We calculated the formation energy, effective hole mass and effective electron mass of 11 crystals of space group P-43m that contain antimony with PBEsol, running the calculations in VASP 6.6.1. The table gathers the results.

```
crystal,formation energy (eV/atom),hole mass (mₑ),electron mass (mₑ)
Al4Sb3As,-0.1684,0.2,0.2
Nb4Fe4Sb3As,-0.4399,1.1,0.3
Ti4Co3IrSb4,-0.7259,0.7,1.8
Ta4Fe4Bi3Sb,-0.0424,0.9,0.4
Al3GaSb4,-0.1093,0.1,0.1
Nb4Fe3RuSb4,-0.4040,0.9,0.3
Al3InSb4,-0.0958,0.1,0.1
Zr4Co4Bi3Sb,-0.5799,1.2,1.6
Ta3NbRu4Sb4,-0.3761,0.7,0.3
YSc3Pt4Sb4,-1.1930,0.2,1.1
Ti4CoIr3Sb4,-0.7755,0.6,0.6
```

Of all the crystals listed, Ta4Fe4Bi3Sb has the highest formation energy and YSc3Pt4Sb4 the lowest formation energy, with -0.0424 eV/atom and -1.1930 eV/atom. As a rough rule, crystals with a higher formation energy tend to have a smaller effective electron mass. The trend breaks for Ta4Fe4Bi3Sb and Al4Sb3As: Ta4Fe4Bi3Sb has a higher formation energy (-0.0424 eV/atom, against -0.1684 eV/atom for Al4Sb3As), but the effective electron mass of Ta4Fe4Bi3Sb is larger, at 0.4 mₑ against 0.2 mₑ. A mean formation energy of -0.1245 eV/atom for the 3 crystals that contain aluminium stands against -0.5671 eV/atom for all the others.